For 11 crystals that contain germanium, the formation energy and density of states near the Fermi level were computed at the rev-vdW-DF2 level in VASP and are listed here.

```
crystal            formation energy (eV/atom)  DOS within 0.2 eV of the Fermi level (states/eV per atom)
CdGeN2 (P-6m2)                         1.0296                                                        0.6
Ge3C2 (Imm2)                           0.6851                                                        0.2
SiGe3C2 (P3m1)                         0.3413                                                        0.3
TlGeTe3 (P-31m)                       -0.0308                                                        0.5
Zr2Si3GeC4 (R3m)                      -0.0562                                                        0.2
MnGa2GeTe5 (P3m1)                     -0.1417                                                        0.5
In2Ge2Te4S (R3m)                      -0.1922                                                        0.3
In2GeTe4 (R3m)                        -0.2105                                                        0.3
Al2Ge2S5 (P-3m1)                      -0.7765                                                        0.0
Sc2GeS (R-3m)                         -1.4619                                                        0.3
WGeO4 (P4/mmm)                        -1.6331                                                        0.5
```

We found no clear connection between the formation energy and the density of states near the Fermi level of these crystals. The highest formation energy in the table was found for CdGeN2, at 1.0296 eV/atom. The lowest formation energy was that of WGeO4, at -1.6331 eV/atom. For the 3 crystals that contain sulfur, the mean formation energy came to -0.8102 eV/atom, compared with -0.0020 eV/atom for the others.